### Calculated volume per atom, lattice parameter c and density for crystals of space group Cmmm

What follows are calculated volume per atom, lattice parameter c and density for 6 crystals of space group Cmmm. I did the calculations in Quantum ESPRESSO at the vdW-DF3-opt2 level.

| crystal | volume per atom (Å³) | c (Å) | density (g/cm³) |
|---|---|---|---|
| GaAlN2 | 11.558 | 3.162 | 4.48 |
| Ti4CN3 | 9.584 | 3.001 | 5.32 |
| Zr4CN3 | 12.214 | 3.257 | 7.12 |
| NbMo | 16.482 | 4.504 | 9.51 |
| Hf4CN3 | 11.704 | 3.211 | 13.62 |
| NbW | 16.618 | 4.558 | 13.83 |

- Of all the crystals here, NbW has the largest lattice parameter c, 4.558 Å, and Ti4CN3 the smallest lattice parameter c, 3.001 Å.
- I checked: ordered by lattice parameter c or by volume per atom, the crystals come out in the same sequence, without a single swap.
- Going down the group, the lattice parameter c doesn't move in one direction: Ti4CN3 3.001 Å, Zr4CN3 3.257 Å, Hf4CN3 3.211 Å.
- Split by whether they contain carbon, the crystals give mean lattice parameters c of 3.156 Å (those 3) and 4.075 Å (the rest).